# Outward shift of the neighbours and maximum shift of a host atom for a set of point defects in crystals that contain barium

The 15 point defects in crystals that contain barium in the table are listed with their outward shift of the neighbours and maximum shift of a host atom. These were obtained from calculations with MACE-MPA-0 in MACE 0.3.16.

| crystal | crystal structure | defect | mean outward shift of neighbours (Å) | max. shift of a host atom (Å) |
|---|---|---|---|---|
| Ba3HfPb2O9 | P4/mmm | Hf-on-Ba antisite (site 2 of 2), cell of 30 atoms | -0.372 | 0.573 |
| BaGa4Se7 | Pc | Ga vacancy (site 1 of 4), cell of 23 atoms | -0.345 | 0.988 |
| Ba2CuHgO4 | P4/mmm | Cu-on-Hg antisite, cell of 32 atoms | -0.223 | 0.223 |
| BaHfFe2Si2 | P4mm | Hf vacancy, cell of 23 atoms | -0.020 | 0.083 |
| BaI2 | P-62m | Ba vacancy (site 1 of 2), cell of 26 atoms | 0.010 | 0.134 |
| Ba2NbFeO6 | P4/mmm | O vacancy (next to 1 Fe and 1 Nb), cell of 29 atoms | 0.023 | 0.190 |
| Ba2SrTi3O9 | Pmm2 | Ba vacancy, cell of 29 atoms | 0.037 | 0.119 |
| Ba3Zr2O7 | I4/mmm | Ba vacancy (9-fold site), cell of 23 atoms | 0.068 | 0.134 |
| Ba2ZrTaO6 | Fm-3m | Ba vacancy, cell of 39 atoms | 0.079 | 0.081 |
| Ba3FeBi2O9 | P-3m1 | O vacancy (next to 1 Fe), cell of 29 atoms | 0.092 | 0.561 |
| BaSr4O5 | Immm | O vacancy (site 3 of 3), cell of 29 atoms | 0.148 | 0.165 |
| BaHfCCl | R3m | C vacancy, cell of 27 atoms | 0.205 | 0.206 |
| Ba3N | P6_3/mcm | N vacancy, cell of 23 atoms | 0.217 | 0.230 |
| BaTiB2O6 | R-3 | O vacancy, cell of 29 atoms | 0.339 | 0.340 |
| Ba2HfTiO6 | Amm2 | O vacancy (next to 1 Ti), cell of 29 atoms | 0.368 | 0.378 |

The outward shift of the neighbours ranges from -0.372 Å for the Hf-on-Ba antisite in Ba3HfPb2O9 to 0.368 Å for the O vacancy in Ba2HfTiO6. Between the outward shift of the neighbours and the maximum shift of a host atom there is no clear relation in this data. Averaged over the 3 crystals that contain titanium, the outward shift of the neighbours is 0.248 Å. Averaged over the others, it is -0.010 Å.